For 16 crystals of space group P3m1, the density and volume per atom were calculated with PBE, using the unnamed code, and are collected in the table below. The mean atomic mass is simply worked out from the formula, not obtained from the calculations.

| crystal | density (g/cm³) | mean atomic mass (u) | volume per atom (Å³) |
|---|---|---|---|
| Zn2CdSe3 | 5.2 | 80 | 25.6 |
| Cd4Se3 | 5.4 | 98 | 30.0 |
| Zn5O3 | 5.7 | 47 | 13.6 |
| Cd7S | 6.9 | 102 | 24.7 |
| CdHg3S4 | 6.5 | 105 | 26.7 |
| Cd2HgTe3 | 6.1 | 135 | 36.4 |
| AlB5As6 | 4.8 | 44 | 15.3 |
| Ga3AsP2 | 4.4 | 58 | 21.8 |
| Ga2SeS3 | 4.1 | 52 | 21.3 |
| Be2S5 | 1.5 | 25 | 28.8 |
| ZnBe2O3 | 4.2 | 22 | 8.6 |
| Mg4Se | 1.9 | 35 | 30.7 |
| Ga4AsP3 | 4.3 | 56 | 21.5 |
| ZnCd5S6 | 4.5 | 68 | 25.0 |
| Tl3ICl2 | 5.9 | 135 | 37.8 |
| Zn3SeS2 | 4.4 | 57 | 21.3 |

- The density mostly follows the mean atomic mass: crystals with a higher mean atomic mass generally show a higher density.
- Compare Ga3AsP2 with Zn5O3: the mean atomic mass is higher for Ga3AsP2 (58 u) than for Zn5O3 (47 u), while the density of Ga3AsP2 (4.4 g/cm³) is lower than that of Zn5O3 (5.7 g/cm³). This is an exception to the tendency.
- With a volume per atom of 21.8 Å³, the atoms of Ga3AsP2 are spread more widely than those of Zn5O3 at 13.6 Å³. This is why Ga3AsP2 is the less dense of the two even though its atoms are heavier.
- Of the crystals in the table, Cd7S has the highest density (6.9 g/cm³) and Be2S5 has the lowest density (1.5 g/cm³).